**Films with (110) faces that contain selenium: electron affinity and minimum direct gap**

For 7 films with (110) faces that contain selenium, the electron affinity and minimum direct gap given here were calculated with PBE, using PySCF. The crystal structures had been relaxed with PBEsol before these calculations were performed.

| crystal | crystal structure | film | electron affinity (eV) | minimum direct gap (eV) |
|---|---|---|---|---|
| ZnSe(110) | zinc blende | 4.0 Å | 3.0 | 2.627 |
| PbSe(110) | rock salt | 4.4 Å | 3.2 | 1.744 |
| CdSe(110) | zinc blende | 10.7 Å | 4.2 | 1.352 |
| Pb3TeSe2(110) | I4/mmm | 12.5 Å | 3.6 | 0.806 |
| Pb3TeSeS(110) | I4mm | 9.3 Å | 3.7 | 0.735 |
| GeSnTeSe(110) | P4mm | 8.9 Å | 4.0 | 0.477 |
| Sb4Te3Se3(110) | P-1 | 14.0 Å | 4.5 | 0.396 |

- Of all entries, the minimum direct gap is largest for ZnSe(110) and smallest for Sb4Te3Se3(110), the values being 2.627 eV and 0.396 eV respectively.
- Crystals with a larger electron affinity tend, on the whole, to have a smaller minimum direct gap.
- The tendency does not hold for CdSe(110) and Pb3TeSeS(110). With an electron affinity of 4.2 eV, CdSe(110) exceeds Pb3TeSeS(110) (3.7 eV) in this respect, but its minimum direct gap of 1.352 eV is larger than that of Pb3TeSeS(110), which is 0.735 eV.
- The 4 crystals that contain tellurium have a mean minimum direct gap of 0.604 eV, against 1.908 eV for the remaining entries.